# Table of maximum atomic spin moment, change in volume per atom and distance to the site's neighbours: gallium-doped crystals that contain oxygen

The table below lists the maximum atomic spin moment, change in volume per atom and distance to the site's neighbours of 6 gallium-doped crystals that contain oxygen, which I calculated with LDA in VASP 6.6.1.

```
crystal    crystal structure                      defect  max. spin moment of an atom (μB)  change in volume (%)  mean distance to neighbours (Å)
SiO2                P4_12_12  Ga-doped, cell of 24 atoms                               0.1                   3.5                            1.803
FeCoC2O6                 R-3  Ga-doped, cell of 40 atoms                               3.5                   0.1                            1.980
SiGeO4                    Pc  Ga-doped, cell of 24 atoms                               0.2                   2.4                            1.814
GeFe2O4               spinel  Ga-doped, cell of 28 atoms                               3.6                   0.2                            1.842
Mg2SiGeO6                 R3  Ga-doped, cell of 40 atoms                               0.1                   1.9                            1.958
Si2GeO6                   C2  Ga-doped, cell of 36 atoms                               0.1                   1.0                            1.806
```

- I get the largest distance to the site's neighbours for Ga-doped FeCoC2O6, at 1.980 Å, and the smallest distance to the site's neighbours for Ga-doped SiO2, at 1.803 Å.
- Sorting by distance to the site's neighbours roughly reverses the order by change in volume per atom, since larger distances to the site's neighbours tend to come with smaller changes in volume per atom.
- I note Ga-doped SiGeO4 against Ga-doped Si2GeO6 as an exception: the distance to the site's neighbours is 1.814 Å vs. 1.806 Å, so the distance to the site's neighbours of Ga-doped SiGeO4 is larger, while its change in volume per atom, 2.4 %, is larger than the 1.0 % I get for Ga-doped Si2GeO6.
- The distance to the site's neighbours is almost equal for Ga-doped SiO2 and Ga-doped Si2GeO6, 1.803 Å against 1.806 Å, yet the change in volume per atom differs clearly, 3.5 % against 1.0 %.